The table lists the maximum zone-centre phonon frequency without LO shift, minimum optical phonon frequency and density of 10 crystals of space group R-3m, calculated with MACE-MPA-0 in MACE 0.3.16.

| crystal | max. phonon at Γ, no LO shift (cm⁻¹) | min. optical phonon at Γ (cm⁻¹) | density (g/cm³) |
|---|---|---|---|
| TaNb4N5 | 462 | -58.68 | 9.364 |
| Zr2HfTi2O10 | 654 | -92.84 | 6.488 |
| Na7AgO4 | 479 | -104.14 | 2.204 |
| Mg4InSb | 213 | 47.63 | 3.501 |
| MgZnSe2 | 247 | 67.74 | 5.128 |
| KLuTe2 | 137 | 77.10 | 5.576 |
| CaAg4Bi2 | 136 | 33.39 | 8.872 |
| Zr2V3Mn | 200 | 124.38 | 6.745 |
| ZnCdCu8O10 | 417 | -178.57 | 7.046 |
| Zr6NbN7 | 478 | 65.19 | 7.266 |

The density is highest for TaNb4N5 and lowest for Na7AgO4, with values of 9.364 g/cm³ and 2.204 g/cm³. The maximum zone-centre phonon frequency without LO shift and the density show no clear relation in this table. With a maximum zone-centre phonon frequency without LO shift of 137 cm⁻¹ for KLuTe2 and 136 cm⁻¹ for CaAg4Bi2, the two are close in maximum zone-centre phonon frequency without LO shift, yet their densities differ clearly: 5.576 g/cm³ against 8.872 g/cm³. The table lists imaginary phonon frequencies as negative numbers. Where one appears, the structure is not stable in this form.